Crystals of space group P6_3/mmc: maximum zone-centre phonon frequency without LO shift, minimum optical phonon frequency, volume per atom and density of states near the Fermi level

Below are 9 crystals of space group P6_3/mmc with their maximum zone-centre phonon frequency without LO shift, minimum optical phonon frequency, volume per atom and density of states near the Fermi level. All values were calculated with r2SCAN using VASP 6.6.1.

| crystal | max. phonon at Γ, no LO shift (cm⁻¹) | min. optical phonon at Γ (cm⁻¹) | volume per atom (Å³) | DOS within 0.2 eV of the Fermi level (states/eV per atom) |
|---|---|---|---|---|
| ReB2 | 800.4 | 153 | 9.11 | 0.19 |
| TaC | 708.2 | 173 | 13.10 | 0.40 |
| Nb2GeC | 600.0 | 105 | 14.35 | 0.33 |
| Nb2SnC | 621.2 | 76 | 15.89 | 0.41 |
| Nb2PbC | 618.1 | 51 | 16.55 | 0.43 |
| Au | 135.1 | 24 | 17.59 | 0.28 |
| CaCuP | 299.1 | 108 | 18.38 | 0.10 |
| TaSi | 465.3 | 72 | 20.70 | 0.78 |
| TaSn | 232.2 | -45 | 27.28 | 1.09 |

Of all the entries, TaC has the highest minimum optical phonon frequency, at 173 cm⁻¹. The lowest minimum optical phonon frequency, -45 cm⁻¹, is found for TaSn. As a tendency, a higher minimum optical phonon frequency goes with a smaller volume per atom. CaCuP and Nb2SnC run against this: CaCuP has the higher minimum optical phonon frequency (108 cm⁻¹ against 76 cm⁻¹), yet its volume per atom is larger, 18.38 Å³ against 15.89 Å³. In the table of phonon frequencies, a negative value stands for an imaginary frequency. Any such value means the structure is unstable as given.